Each of the 17 single layers in the table was calculated with r2SCAN in VASP, and the columns give the resulting effective hole mass and minimum direct gap.

```
crystal       hole mass (mₑ)  minimum direct gap (eV)
Sn2PNCl2                 0.3                    0.988
HfPtSe3S                 0.3                    1.074
Sb6Te4Se4S               0.5                    1.087
ScSnSbS4                 0.3                    1.167
Pb3BiSb5Te12             0.3                    1.252
PtTe2                    0.5                    1.312
ScGeBiSe4                0.4                    1.389
Hf2SeS3                  0.2                    1.400
ScBi2SbTe6               0.9                    1.448
CdSnTe2                  0.8                    1.517
ScGeBiS4                 0.6                    1.585
GaInTe2                  2.6                    1.741
HfSe2                    0.2                    1.837
ZnMoTeO6                 3.7                    3.550
PbBr2                    2.2                    3.624
AlN                      1.5                    4.167
PH6CF                    3.0                    5.219
```

In this table, effective hole mass and minimum direct gap tend to rise together. The tendency does not hold for Sb6Te4Se4S and HfSe2. With 0.5 mₑ against 0.2 mₑ, Sb6Te4Se4S leads in effective hole mass, while its minimum direct gap of 1.087 eV is smaller than the 1.837 eV of HfSe2.